Calculations with SevenNet-l3i5 in SevenNet 0.13.0 supplied the defect formation energy and maximum shift of a host atom shown below for 16 point defects in crystals that contain boron.

| crystal | crystal structure | defect | defect formation energy (eV) | max. shift of a host atom (Å) |
|---|---|---|---|---|
| W2B | I4/mcm | N interstitial, cell of 25 atoms | 1.655 | 0.35 |
| B2SbAs | R3m | B vacancy (next to 1 As and 3 Sb), cell of 31 atoms | 0.426 | 0.09 |
| GaBP2 | R3m | P-on-Ga antisite, cell of 28 atoms | -0.196 | 0.09 |
| HfTiB2 | P2_1/m | Ti vacancy, cell of 31 atoms | 4.108 | 0.11 |
| BP | wurtzite | Cu interstitial, cell of 37 atoms | 2.226 | 0.09 |
| BN | zinc blende | B vacancy, cell of 53 atoms | 7.575 | 0.08 |
| BaB6 | R-3m | O interstitial, +3% biaxial strain in the (111) plane, cell of 29 atoms | -1.441 | 0.40 |
| BSb | zinc blende | Cu interstitial, cell of 33 atoms | 1.024 | 0.09 |
| Ni2B | I4/mcm | Ni vacancy, cell of 23 atoms | 0.827 | 0.14 |
| AlBSbN | R3m | B vacancy, cell of 27 atoms | -0.461 | 0.34 |
| MgScB4 | Pmmm | B vacancy (site 1 of 2), cell of 23 atoms | 2.446 | 0.18 |
| AlB5Sb6 | P3m1 | Sb vacancy (site 3 of 6), cell of 47 atoms | 1.941 | 1.30 |
| Re7B3 | P6_3mc | Re vacancy (site 1 of 3), cell of 39 atoms | 2.124 | 0.09 |
| EuB6 | Pm-3m | Eu vacancy, cell of 27 atoms | 4.974 | 0.01 |
| CeB6 | Pm-3m | Ce vacancy, cell of 27 atoms | 0.762 | 0.00 |
| MgTiB2O6 | R-3 | Ti-on-Mg antisite, cell of 40 atoms | 0.683 | 0.06 |

The defect formation energy ranges from -1.441 eV for the O interstitial in BaB6 to 7.575 eV for the B vacancy in BN. Across the table, the maximum shift of a host atom does not follow the defect formation energy in any evident way.

The defects are neutral, and their energies are for atoms exchanged with the pure elements.